Computed lattice parameter b, lattice parameter c and volume per atom for crystals of space group P2_12_12

Listed here are the lattice parameter b, lattice parameter c and volume per atom of 8 crystals of space group P2_12_12. Each value was computed with PBE+U in VASP.

```
crystal     b (Å)  c (Å)  volume per atom (Å³)
Rb2V2NiO7   8.788   5.95                  18.7
K2Ti2MnO7   8.760   5.76                  17.6
K2NiAs2O7   8.509   5.83                  17.1
Ba2NiGe2O7  8.576   5.58                  16.7
NiGe2Pb2O7  8.509   5.45                  15.8
Sr2NiGe2O7  8.402   5.36                  15.3
La2Mn2SiO7  7.960   5.60                  14.8
NiCu6O4     7.241   5.49                  12.2
```

The volume per atom is largest for Rb2V2NiO7 (18.7 Å³) and smallest for NiCu6O4 (12.2 Å³). Most pairs of crystals follow one pattern. The one with the larger volume per atom also has the larger lattice parameter b. This does not hold for K2NiAs2O7 and Ba2NiGe2O7. K2NiAs2O7 has the larger volume per atom of the two, 17.1 Å³ against 16.7 Å³. Its lattice parameter b of 8.509 Å is smaller than the 8.576 Å of Ba2NiGe2O7.